The table below lists the volume per atom, elastic constant C11 and maximum zone-centre phonon frequency without LO shift of 7 crystals that contain oxygen, all calculated with PET-MAD-S 1.6 in UPET.

| crystal | structure | volume per atom (Å³) | C11 (GPa) | max. phonon at Γ, no LO shift (cm⁻¹) |
|---|---|---|---|---|
| Ag2O | Pn-3m | 18.021 | 82.4 | 541.70 |
| Li2AgSbO4 | P-6m2 | 13.156 | 19.5 | 630.77 |
| ZnO | rock salt | 9.686 | 248.9 | 256.08 |
| CaMoGeO6 | P312 | 12.290 | 260.0 | 758.75 |
| Zn4SeO7 | F-43m | 12.289 | 152.8 | 672.50 |
| VAlSn2O8 | I-4 | 10.279 | 385.0 | 811.42 |
| Sc2TaVO8 | I-4 | 10.710 | 264.6 | 796.50 |

Of the crystals in the table, VAlSn2O8 has the highest elastic constant C11, at 385.0 GPa, and Li2AgSbO4 has the lowest, at 19.5 GPa. In most cases, a crystal whose maximum zone-centre phonon frequency without LO shift is higher also has a higher elastic constant C11. Compare Li2AgSbO4 with ZnO. Although Li2AgSbO4 has the higher maximum zone-centre phonon frequency without LO shift of the two (630.77 cm⁻¹ and 256.08 cm⁻¹), its elastic constant C11 of 19.5 GPa is lower than the 248.9 GPa of ZnO.